optB88-vdW calculations in SIESTA gave the band gap and effective electron mass listed here for 11 crystals that contain barium. These calculations used structures relaxed previously with r2SCAN. The mean atomic mass came from the formula, not from the calculations.

| crystal | structure | mean atomic mass (u) | band gap (eV) | electron mass (mₑ) |
|---|---|---|---|---|
| BaCaTi2O6 | Fm-3m | 37 | 1.83 | 0.56 |
| Ba2AuN | R3m | 121 | 0.86 | 0.24 |
| BaMnO3 | R3m | 48 | 1.34 | 2.91 |
| Ba2SrTi3O9 | Cm | 43 | 2.11 | 0.82 |
| BaSrPt2O6 | P-6m2 | 71 | 1.65 | 0.90 |
| Ba4Y2ScInSe10 | Cm | 93 | 1.51 | 0.48 |
| Ba4Y2ScSbSe10 | Cm | 94 | 1.24 | 0.51 |
| Ba3SrCa2O6 | P-62m | 56 | 2.67 | 0.62 |
| Ba3ZrTi2O9 | P4/mmm | 50 | 1.78 | 0.65 |
| Ba3In2O6 | I4/mmm | 67 | 0.96 | 0.30 |
| Ba4Y2ScAlSe10 | Cm | 88 | 1.64 | 0.49 |

In band gap, the table spanned 0.86 eV (Ba2AuN) to 2.67 eV (Ba3SrCa2O6). In most pairs of crystals, the one with the larger band gap had the lower mean atomic mass. Against this tendency, BaSrPt2O6 had a larger band gap than BaMnO3 (1.65 eV and 1.34 eV) but a higher mean atomic mass (71 u and 48 u). Likewise, Ba4Y2ScInSe10 had a larger band gap than Ba3In2O6 (1.51 eV against 0.96 eV), while the mean atomic mass of Ba4Y2ScInSe10 (93 u) was higher than that of Ba3In2O6 (67 u).